### Films with (100) faces: ionisation energy, electron affinity and minimum direct gap

The table below lists the ionisation energy, electron affinity and minimum direct gap of 12 films with (100) faces, calculated with LDA in VASP. Structural relaxation had been done separately, with r2SCAN.

```
crystal         crystal structure              film  ionisation energy (eV)  electron affinity (eV)  minimum direct gap (eV)
YOF(100)                   P4/nmm             9.5 Å                    5.22                    1.53                      4.2
Li2CN2(100)                I4/mmm             7.3 Å                    5.19                    1.61                      3.6
YClO(100)                  P4/nmm             9.7 Å                    6.21                    2.02                      4.5
SiO2(100)                I4_1/amd             3.5 Å                    8.36                    3.34                      5.2
CO2(100)                 P4_12_12             4.0 Å                    8.27                    3.63                      4.7
MgZn2Te3(100)                Imm2             6.5 Å                    5.57                    3.79                      1.9
InI(100)                     Cmcm             7.1 Å                    5.48                    3.80                      1.8
AlInAs2(100)               Pmn2_1             4.2 Å                    5.64                    4.01                      1.6
Si3Sn(100)                   P2/m  17.1 Å, H-capped                    4.47                    4.19                      0.4
Ga2In3As5(100)               Imm2             8.4 Å                    5.15                    4.25                      0.9
Ga3As2P(100)                I-4m2             8.0 Å                    5.24                    4.28                      1.2
Cd3SeS2(100)                 Imm2             8.4 Å                    6.11                    4.68                      1.4
```

Of all entries, Cd3SeS2(100) had the largest electron affinity (4.68 eV) and YOF(100) the smallest (1.53 eV). Crystals with a larger electron affinity generally had a smaller minimum direct gap. The trend did not hold for SiO2(100) compared with YOF(100). Although SiO2(100) had the larger electron affinity (3.34 eV versus 1.53 eV), its minimum direct gap (5.2 eV) was larger than that of YOF(100) (4.2 eV).